We use VASP with r2SCAN+D3(BJ) to calculate the substitution energy, distance to the site's neighbours and change in volume per atom of 12 tantalum-doped crystals that contain sulfur. The table shows the results.

| crystal | crystal structure | defect | substitution energy (eV) | mean distance to neighbours (Å) | change in volume (%) |
|---|---|---|---|---|---|
| ZrHfTeS3 | P3m1 | Ta-doped, cell of 24 atoms | 2.6 | 2.503 | -1.94 |
| Zr2HfTe2Se2S2 | C2 | Ta-doped, cell of 27 atoms | 2.3 | 2.632 | -1.90 |
| HfNbSnS6 | P3m1 | Ta-doped, cell of 36 atoms | 2.1 | 2.471 | -1.36 |
| HfNbS4 | P-3m1 | Ta-doped, cell of 24 atoms | 2.0 | 2.460 | -2.04 |
| TiSnSe2S2 | P3m1 | Ta-doped, cell of 24 atoms | 1.1 | 2.537 | -0.12 |
| TiS2 | CdI2 type | Ta-doped, cell of 27 atoms | 0.8 | 2.438 | 0.28 |
| WMoTe2SeS | Cm | Ta-doped, cell of 24 atoms | -0.2 | 2.646 | 0.46 |
| VS2 | P6_3/mmc | Ta-doped, cell of 24 atoms | -0.5 | 2.424 | 2.11 |
| NbWSe3S | P3m1 | Ta-doped, cell of 24 atoms | -0.9 | 2.571 | 1.24 |
| SnS2 | CdI2 type | Ta-doped, cell of 27 atoms | -1.2 | 2.482 | -0.46 |
| GeSeS | P3m1 | Ta-doped, cell of 27 atoms | -2.4 | 2.520 | 2.63 |
| MoSnS4 | P-6m2 | Ta-doped, cell of 24 atoms | -2.5 | 2.438 | -1.01 |

Of all the crystals here, Ta-doped ZrHfTeS3 shows the highest substitution energy, at 2.6 eV, while Ta-doped MoSnS4 shows the lowest substitution energy, at -2.5 eV. As a rule, the table shows a smaller change in volume per atom for crystals whose substitution energy is higher. The trend breaks for Ta-doped WMoTe2SeS and Ta-doped MoSnS4. Although the substitution energy of Ta-doped WMoTe2SeS is higher (-0.2 eV, compared with -2.5 eV for Ta-doped MoSnS4), the change in volume per atom of Ta-doped WMoTe2SeS is larger (0.46 %, compared with -1.01 %). Taking the 4 crystals that contain hafnium as one group, we obtain a mean substitution energy of 2.2 eV. The other crystals give -0.7 eV.